# Computed elastic constant C13 and maximum zone-centre phonon frequency without LO shift for crystals that contain calcium

Listed below are 9 crystals that contain calcium together with their elastic constant C13 and maximum zone-centre phonon frequency without LO shift, as calculated with PBEsol using the unnamed plane-wave code. Whether each of these crystals can actually be made is not established by such calculations. Some are known only on paper.

```
crystal              C13 (GPa)  max. phonon at Γ, no LO shift (cm⁻¹)
Ca2AsH (P4/mmm)             12                                 864.0
SrCaTa2O6 (P4/mmm)          90                                 712.7
CaRh2O6 (P-31m)             67                                 618.0
CaGaAsO (P6_3mc)            35                                 617.6
CaPbO3 (R-3)                71                                 535.8
BaCa2F6 (P-3m1)             56                                 389.2
CaGe3Se2S2 (P4/mmm)         14                                 280.8
Ca3Ag3SbAs2 (P-62m)         47                                 231.7
CaPb3Se2S2 (P4/mmm)         16                                 175.1
```

Among these crystals, Ca2AsH has the highest maximum zone-centre phonon frequency without LO shift, at 864.0 cm⁻¹, and CaPb3Se2S2 the lowest, at 175.1 cm⁻¹. The elastic constant C13 and the maximum zone-centre phonon frequency without LO shift show no clear relation in this table. Of the crystals in the table, 4 contain oxygen. Their mean maximum zone-centre phonon frequency without LO shift is 621.0 cm⁻¹, against 388.2 cm⁻¹ for the others.